The table below lists the minimum direct gaps of 17 crystals that contain zinc, calculated with PBE in CP2K 2026.2. The calculations were performed on crystal structures that had first been relaxed with PBEsol. Unlike the other columns, the mean atomic mass is not calculated but is determined by the formula alone. It should be borne in mind that these calculations cannot show whether every crystal considered here can be made. Some are known only as hypothetical structures.

| crystal | structure | mean atomic mass (u) | minimum direct gap (eV) |
|---|---|---|---|
| MgZnCd2O4 | Amm2 | 47 | 0.427 |
| CaZnCd2O4 | P3m1 | 49 | 0.510 |
| MgZn4Te2Se3 | R3m | 78 | 0.600 |
| Zn2InAgTe4 | I-42m | 108 | 0.630 |
| ZnCd6Te6S | Cm | 110 | 0.677 |
| MgZn2O3 | P6_3mc | 34 | 1.401 |
| ZnIn2S4 | spinel | 60 | 1.454 |
| Zn2SeS | R3m | 60 | 1.516 |
| Sr2ZnTeO6 | I4/m | 46 | 1.675 |
| ZnPtF6 | R-3 | 47 | 2.187 |
| Sr2ZnMoO6 | Fm-3m | 43 | 2.348 |
| TiZn2SnO6 | R3 | 39 | 2.738 |
| TiZnO3 | R3c | 32 | 2.931 |
| TiZnO3 | R-3 | 32 | 3.101 |
| ZnAg2C4S4N4 | C2/c | 34 | 3.163 |
| ZnSiO3 | Ibam | 28 | 3.654 |
| ZnSiO3 | R-3 | 28 | 4.113 |

As a general tendency, rather than a rule, the crystals with a higher mean atomic mass are those with a smaller minimum direct gap. The tendency does not hold for ZnCd6Te6S and MgZnCd2O4. The mean atomic mass is 110 u for ZnCd6Te6S and 47 u for MgZnCd2O4, but the minimum direct gap of ZnCd6Te6S, 0.677 eV, is larger than the 0.427 eV of MgZnCd2O4.